For this report I calculated the maximum zone-centre phonon frequencies without LO shift of 8 crystals that contain nitrogen with PBEsol+D3(BJ), using SIESTA, and the results are collected in the table. Unlike the other columns, the mean atomic mass comes from the formula and not from the calculations.

| crystal | structure | max. phonon at Γ, no LO shift (cm⁻¹) | mean atomic mass (u) |
|---|---|---|---|
| Al2GaN3 | I-4m2 | 780.06 | 27.62 |
| Al2InN3 | I-4m2 | 718.28 | 35.13 |
| Al3P2N | P3m1 | 672.67 | 26.15 |
| GaInN2 | P3m1 | 664.56 | 53.14 |
| MgSnN2 | P3m1 | 659.26 | 42.76 |
| InN | wurtzite | 560.18 | 64.41 |
| GaN | zinc blende | 554.72 | 41.87 |
| Ga3AsPN | Imm2 | 465.19 | 54.85 |

- The mean atomic mass and the maximum zone-centre phonon frequency without LO shift mostly move in opposite directions: when the mean atomic mass is higher, the maximum zone-centre phonon frequency without LO shift is usually lower.
- An example that breaks the pattern is GaInN2 compared with GaN. Its mean atomic mass (53.14 u) is higher than that of GaN (41.87 u), and still its maximum zone-centre phonon frequency without LO shift (664.56 cm⁻¹) is higher than the 554.72 cm⁻¹ of GaN.
- The maximum zone-centre phonon frequency without LO shift ranges from 465.19 cm⁻¹ for Ga3AsPN to 780.06 cm⁻¹ for Al2GaN3.
- The 3 crystals that contain aluminium have a mean maximum zone-centre phonon frequency without LO shift of 723.67 cm⁻¹, while the others have a mean of 580.78 cm⁻¹.